The Young's modulus and transverse speed of sound shown for the following 13 crystals that contain indium were obtained by calculation, with r2SCAN+D3(BJ) as the method and the unnamed code as the code.

```
crystal	Young's modulus (GPa)	transverse speed of sound (km/s)
InAgS2 (I-42d)	38.87	1.683
InSb (zinc blende)	58.76	2.007
InAs (zinc blende)	75.05	2.276
AlInSbAs (P3m1)	76.78	2.463
InP (zinc blende)	88.79	2.687
AlInAsP (P3m1)	96.29	2.955
ScInN2 (P3m1)	133.82	3.070
AlInCu2O4 (P-3m1)	141.93	2.970
Sc3GaIn2N6 (R3)	142.18	3.218
ScGaIn2O6 (R3)	206.88	3.519
AlGaInN3 (Cc)	247.31	4.090
GaInN2 (R-3m)	285.39	3.707
YSc2InN4 (I4/mmm)	319.37	4.724
```

On the whole, the transverse speed of sound and the Young's modulus rise together: a higher transverse speed of sound mostly goes with a higher Young's modulus. The trend does not hold for ScInN2 and AlInCu2O4. Although ScInN2 has a higher transverse speed of sound (3.070 km/s versus 2.970 km/s), its Young's modulus is lower, at 133.82 GPa compared with 141.93 GPa.

In the series InP 2.687 km/s, InAs 2.276 km/s, InSb 2.007 km/s, only one element changes, moving down its group, and the transverse speed of sound falls at each step. On average, the transverse speed of sound is 3.762 km/s for the 5 crystals that contain nitrogen, and 2.570 km/s for the rest. At 4.724 km/s, the transverse speed of sound of YSc2InN4 is the highest in the set. At the other end is InAgS2, with 1.683 km/s.

Calculations of this kind do not show whether all of these crystals can be made, and some of them exist only on paper.